We computed the density and mean nearest-neighbour distance of 13 crystals of space group P4/nmm with PET-OMat-S in UPET. The values are listed below. Unlike the other columns, the mean atomic mass does not come from the calculations but simply from the formula.

\begin{tabular}{lrrr}
\hline
crystal & mean atomic mass (u) & density (g/cm³) & mean nearest-neighbour distance (Å) \\
\hline
SrGa2CdPd & 89 & 6.59 & 2.770 \\
CaHfN2 & 62 & 6.43 & 2.121 \\
ZrGeSb & 95 & 7.40 & 2.863 \\
YFeAsO & 59 & 6.37 & 2.261 \\
ZrSO & 46 & 5.53 & 2.386 \\
LiMnSb2 & 76 & 5.95 & 2.830 \\
TiCuW & 98 & 11.05 & 2.644 \\
KMgP & 31 & 2.06 & 2.905 \\
NiPd & 83 & 10.46 & 2.526 \\
MnInNiAu & 106 & 10.87 & 2.708 \\
ZrCd & 102 & 7.61 & 3.123 \\
NaAlGe & 41 & 3.12 & 2.807 \\
LaS2 & 68 & 4.97 & 2.924 \\
\hline
\end{tabular}

In this table, the density and the mean nearest-neighbour distance show no clear relation to each other. The mean nearest-neighbour distance is largest for ZrCd (3.123 Å) and smallest for CaHfN2 (2.121 Å).